## Crystals of two elements: density of states near the Fermi level and net spin moment per atom

Calculation setup: PBEsol, code Quantum ESPRESSO 7.5. The table gives density of states near the Fermi level and net spin moment per atom for 14 crystals of two elements. The mean atomic mass is not a calculated result. It follows directly from the formula.

```
crystal   structure  mean atomic mass (u)  DOS within 0.2 eV of the Fermi level (states/eV per atom)  net moment per atom (μB)
Fe3Co2       I4/mmm                    57                                                       0.65                     2.301
MnB            Cmcm                    33                                                       0.59                     0.834
Mn3Ga          Cmcm                    59                                                       1.02                     0.002
Ni3Pt          R-3m                    93                                                       1.58                     0.597
Mn3Ge    Cu3Au type                    59                                                       1.11                     1.256
Fe2Pd      P6_3/mmc                    73                                                       1.10                     1.983
HfCo      CsCl type                   119                                                       1.08                     0.200
InCo           R-3m                    87                                                       0.89                     0.426
MnFe4        I4/mmm                    56                                                       0.98                     1.890
AlCo             Cm                    43                                                       0.84                     0.158
AlFe3         Fm-3m                    49                                                       0.84                     1.473
Co3Sn2         R-3m                    83                                                       1.23                     0.269
Co3Se4         C2/m                    70                                                       0.77                     0.016
CoNi        WC type                    59                                                       1.00                     1.197
```

- As a rule, density of states near the Fermi level and mean atomic mass go up together here: a higher density of states near the Fermi level mostly comes with a higher mean atomic mass.
- The tendency breaks for Mn3Ge and InCo. Although the density of states near the Fermi level of Mn3Ge (1.11 states/eV per atom) is higher than that of InCo (0.89 states/eV per atom), the mean atomic mass of Mn3Ge (59 u) is lower than that of InCo (87 u).
- A further exception is MnFe4 against Co3Se4. MnFe4 has 0.98 states/eV per atom for density of states near the Fermi level and Co3Se4 has 0.77 states/eV per atom, so MnFe4 has the higher density of states near the Fermi level, while the mean atomic mass of MnFe4 (56 u) is lower than that of Co3Se4 (70 u).
- Fe2Pd and HfCo have nearly the same density of states near the Fermi level (1.10 states/eV per atom and 1.08 states/eV per atom) but clearly different mean atomic mass (73 u and 119 u).
- Of all entries, Ni3Pt has the highest density of states near the Fermi level, at 1.58 states/eV per atom. MnB has the lowest, at 0.59 states/eV per atom.